Here I have collected mean nearest-neighbour distance, density and density of states near the Fermi level for 10 crystals of two elements. All values were calculated with rev-vdW-DF2, using VASP.

```
crystal	mean nearest-neighbour distance (Å)	density (g/cm³)	DOS within 0.2 eV of the Fermi level (states/eV per atom)
IrO2 (rutile)	1.9712	11.5	0.51
CoTe2 (P6_3/mmc)	2.5702	7.5	0.72
CdSe (NiAs type)	2.8627	6.8	0.07
TiGa (CsCl type)	2.7278	6.2	1.37
Se2C (P6_3/mmc)	2.3211	5.8	0.62
YCl (CsCl type)	2.9780	5.1	0.44
YCl (zinc blende)	2.6731	3.5	1.21
TiAl3 (Pmmm)	2.7157	3.3	0.54
HS (rock salt)	2.1279	2.8	0.47
MgSi2 (rutile)	2.3104	1.8	0.44
```

Sorting by density of states near the Fermi level does not bring the densities into any recognisable order. Of all entries, TiGa shows the highest density of states near the Fermi level (1.37 states/eV per atom) and CdSe the lowest (0.07 states/eV per atom).